Density and volume per atom of crystals that contain hafnium

Here I have collected density and volume per atom for 11 crystals that contain hafnium. All values were calculated with PBEsol, using VASP 6.6.1.

```
crystal,density (g/cm³),volume per atom (Å³)
ZrHf2Al (Pmm2),9.7,20.29
ZrHf3S8 (P-42m),6.2,19.72
HfTi (C2),9.8,19.11
HfNiIrSi2 (Cccm),11.3,14.24
Sr3HfSn2O9 (P4/mmm),6.7,13.53
Ca2HfPbO6 (I4/m),7.0,13.33
BaSrHfTiO6 (Pmm2),6.9,13.24
HfCo6Si3Ge3 (P-6m2),8.8,12.14
Ca2HfGeO6 (Fm-3m),6.0,11.78
Hf2TiWO8 (Pmmm),8.5,11.64
CeHf3O8 (Pm-3m),10.0,11.15
```

The highest density in the table belongs to HfNiIrSi2 (11.3 g/cm³), the lowest to Ca2HfGeO6 (6.0 g/cm³). There is no clear link between density and volume per atom in this set. For reference: density equals mean atomic mass over volume per atom. If the mass is in u and the volume in Å³, a factor of 1.6605 converts the result to g/cm³.